We look at the volume per atom, density and formation energy of 14 crystals of space group P3m1 that contain arsenic. The numbers are calculated, not measured. The method is PET-OMat-S, and the program is UPET 0.3.1. Mean atomic mass needs no calculation of the crystal. The formula fixes it.

```
crystal      volume per atom (Å³)  density (g/cm³)  mean atomic mass (u)  formation energy (eV/atom)
Al4AsN3                     13.49              3.5                    28                       -0.94
CaAl2GaAs                   22.40              3.5                    48                       -0.40
GaIn2AsP2                   25.58              4.7                    73                       -0.27
Ga4As3P                     23.05              4.8                    67                       -0.34
ScIn4SbAs5N                 28.10              5.0                    85                       -0.09
GaB2AsN2                    10.60              5.1                    32                       -0.06
In3SbAsP                    30.78              5.1                    95                       -0.15
Ga4In2SbAs5                 26.76              5.2                    84                       -0.22
Ga2InSb2As                  30.15              5.3                    95                       -0.13
In4Sb3As                    34.84              5.4                   112                       -0.13
Ga4In2As3N3                 17.78              6.0                    65                       -0.06
MnCrAsP                     14.37              6.1                    53                       -0.32
TiPbAsN                     20.03              7.1                    86                       -0.43
HgGeAsN                     20.70              7.3                    91                        0.40
```

In4Sb3As has the largest volume per atom here, 34.84 Å³. GaB2AsN2 has the smallest, 10.60 Å³. The volume per atom and the mean atomic mass tend to go together. A larger volume per atom mostly comes with a higher mean atomic mass. Compare GaIn2AsP2 with TiPbAsN. The volume per atom of GaIn2AsP2 is larger, 25.58 Å³ against 20.03 Å³. But the mean atomic mass of GaIn2AsP2 is lower, 73 u against 86 u.